Crystals that contain molybdenum: densities of states near the Fermi level

Listed here are 12 crystals that contain molybdenum with their densities of states near the Fermi level, as calculated with WC in GPAW. Before these calculations I relaxed the crystal structures with a different method, PBEsol. The column of mean atomic mass needs no calculation, since the formula fixes it.

\begin{tabular}{lrrr}
\hline
crystal & structure & DOS within 0.2 eV of the Fermi level (states/eV per atom) & mean atomic mass (u) \\
\hline
TaNbMo4 & F-43m & 1.163 & 109.6 \\
Ti2TaMo3 & Cmmm & 1.083 & 94.1 \\
FeMoSn & P6\_3/mmc & 0.865 & 90.2 \\
VMoC & R3m & 0.791 & 53.0 \\
WMoN & I4\_1md & 0.645 & 97.9 \\
GaMo2C & P6\_3/mmc & 0.568 & 68.4 \\
W3Mo & Cmmm & 0.500 & 161.9 \\
CoMo2S4 & C2/m & 0.489 & 54.2 \\
MoSiC & I4mm & 0.412 & 45.3 \\
TiMoN & P3m1 & 0.404 & 52.6 \\
NbMoN2 & P-3m1 & 0.388 & 54.2 \\
AgMoO3 & cubic perovskite & 0.234 & 50.4 \\
\hline
\end{tabular}

I find the highest density of states near the Fermi level for TaNbMo4 and the lowest for AgMoO3, at 1.163 states/eV per atom and 0.234 states/eV per atom respectively. A higher mean atomic mass mostly goes with a higher density of states near the Fermi level in this table. The tendency does not hold for W3Mo and FeMoSn: with 161.9 u the mean atomic mass of W3Mo is higher than the 90.2 u of FeMoSn, while the density of states near the Fermi level of W3Mo, 0.500 states/eV per atom, is lower than that of FeMoSn, 0.865 states/eV per atom. VMoC and TiMoN have nearly the same mean atomic mass, 53.0 u and 52.6 u, but clearly different densities of states near the Fermi level: 0.791 states/eV per atom and 0.404 states/eV per atom.